**Crystals of space group P-42_1m that contain oxygen: calculated volume per atom, shear modulus and formation energy**

This table gives the volume per atom, shear modulus and formation energy for 7 crystals of space group P-42_1m that contain oxygen. The values come from calculations with PBEsol, done in the unnamed plane-wave code.

| crystal | volume per atom (Å³) | shear modulus (GPa) | formation energy (eV/atom) |
|---|---|---|---|
| HfSnO4 | 12.4 | 93.9 | -2.5926 |
| VSnO4 | 10.9 | 100.7 | -2.0259 |
| GeSnO4 | 10.8 | 105.1 | -1.7066 |
| RuWO4 | 10.7 | 109.7 | -1.6669 |
| IrRuO4 | 10.4 | 102.5 | -1.0106 |
| TiVO4 | 10.0 | 103.9 | -2.7529 |
| SnSiO4 | 9.9 | 128.9 | -2.1550 |

In most cases, a higher shear modulus goes with a smaller volume per atom. GeSnO4 does not fit the pattern when set beside IrRuO4. Its shear modulus is higher (105.1 GPa against 102.5 GPa). Its volume per atom is larger (10.8 Å³ against 10.4 Å³). RuWO4 is another exception. Its shear modulus is higher than that of TiVO4, at 109.7 GPa against 103.9 GPa. Yet its volume per atom is larger, at 10.7 Å³ against 10.0 Å³. The volume per atom of HfSnO4 is 12.4 Å³, the largest in the table. The volume per atom of SnSiO4 is 9.9 Å³, the smallest.